### Computed band gaps for a set of crystals that contain rubidium

Listed below are the band gaps of 12 crystals that contain rubidium, as obtained from calculations at the PBE0@PBE level with GPAW. The crystal structures used in these calculations had previously been relaxed with PBEsol. The mean atomic mass given in the table is not a calculated quantity. It follows directly from the chemical formula.

```
crystal               mean atomic mass (u)  band gap (eV)
RbNaMg2F6 (P4/mmm)                      27            9.7
CsRbMg2F6 (P4/mmm)                      38           10.0
RbClF2 (R-3m)                           40            6.2
Rb2K3Cl5 (C2/m)                         47            7.2
Rb2TaNbO6 (Pmm2)                        54            4.6
Rb2PdC2 (P-3m1)                         60            3.2
RbAgCl2 (P4/mmm)                        66            3.7
CsRbBa2Cl6 (P4/mmm)                     71            6.6
Cs3RbPd2C4 (Cm)                         75            3.4
Rb2Mg2I3Br3 (P-6m2)                     84            5.1
CsRbMg2I3Br3 (P-6m2)                    89            5.2
RbTlO (P4/nmm)                         102            1.9
```

With a band gap of 10.0 eV, CsRbMg2F6 stands at the top of the set. RbTlO stands at the bottom, with 1.9 eV. On the whole, a larger band gap is accompanied by a lower mean atomic mass. An exception is CsRbMg2I3Br3. Its band gap (5.2 eV) is larger than that of Rb2PdC2 (3.2 eV), yet its mean atomic mass, 89 u, is higher than the 60 u of Rb2PdC2. The 3 crystals that contain fluorine have a mean band gap of 8.6 eV, compared with 4.5 eV for the remaining ones. Calculations of this kind do not establish whether all of these crystals can be made, and some of them exist only on paper.